This table gives electron affinity, ionisation energy and band gap for 6 films with (11-20) faces. None of these values are measured. They come from optB88-vdW calculations carried out in VASP. The crystal structures had been relaxed with PBE before these calculations.

\begin{tabular}{lrrrrr}
\hline
crystal & crystal structure & film & electron affinity (eV) & ionisation energy (eV) & band gap (eV) \\
\hline
SrCaAl4Si4(11-20) & – & 8 Å, Sr at the surface & 3.343 & 3.703 & 0.4 \\
CaAl2Si2(11-20) & – & 8 Å, Ca at the surface & 3.699 & 4.149 & 0.4 \\
BaHfBiSb(11-20) & R3m & 4.4 Å & 3.412 & 4.209 & 0.8 \\
SnPbSeS(11-20) & R3m & 4.3 Å & 3.601 & 4.926 & 1.3 \\
Si5Ge(11-20) & P3m1 & 3.9 Å, H-capped & 3.119 & 5.323 & 2.2 \\
AlInP2(11-20) & – & 8 Å, P at the surface & 4.210 & 5.749 & 1.5 \\
\hline
\end{tabular}

Crystals with a higher ionisation energy mostly have a larger band gap as well, though this is a tendency and not a strict rule. Compare AlInP2(11-20) with Si5Ge(11-20). Although AlInP2(11-20) has the higher ionisation energy (5.749 eV versus 5.323 eV), its band gap of 1.5 eV is smaller than the 2.2 eV of Si5Ge(11-20).